Crystals of three elements with their calculated formation energy and volume per atom

The table lists the formation energy and volume per atom of 15 crystals of three elements. All values were calculated with PET-MAD-S 1.6+D3(BJ) in UPET 0.3.1.

| crystal | structure | formation energy (eV/atom) | volume per atom (Å³) |
|---|---|---|---|
| CsPbBr3 | cubic perovskite | -1.65 | 41.066 |
| HfTiI8 | P2 | -1.24 | 38.606 |
| K5Br2Cl3 | R-3m | -2.26 | 32.106 |
| Al2InSb3 | I-4m2 | -0.21 | 30.745 |
| Bi4Te3S3 | Cm | -0.37 | 30.082 |
| ScAuBr4 | C2/m | -1.39 | 28.109 |
| ZnGeBr6 | R3 | -0.91 | 27.442 |
| Zn2TeSe | P3m1 | -0.68 | 25.162 |
| Sn4Se5S3 | Cm | -0.49 | 24.885 |
| Ga8Se7S | P3m1 | -0.70 | 23.981 |
| Ga6InAs7 | R3m | -0.42 | 23.239 |
| Ge2SeS3 | P3m1 | -0.32 | 20.433 |
| SrCaF4 | R-3m | -4.30 | 14.712 |
| AuC2N3 | Cmcm | 0.37 | 13.573 |
| Y3Sc5N8 | Cmm2 | -2.16 | 12.440 |

The volume per atom and the formation energy show no clear relation in this table.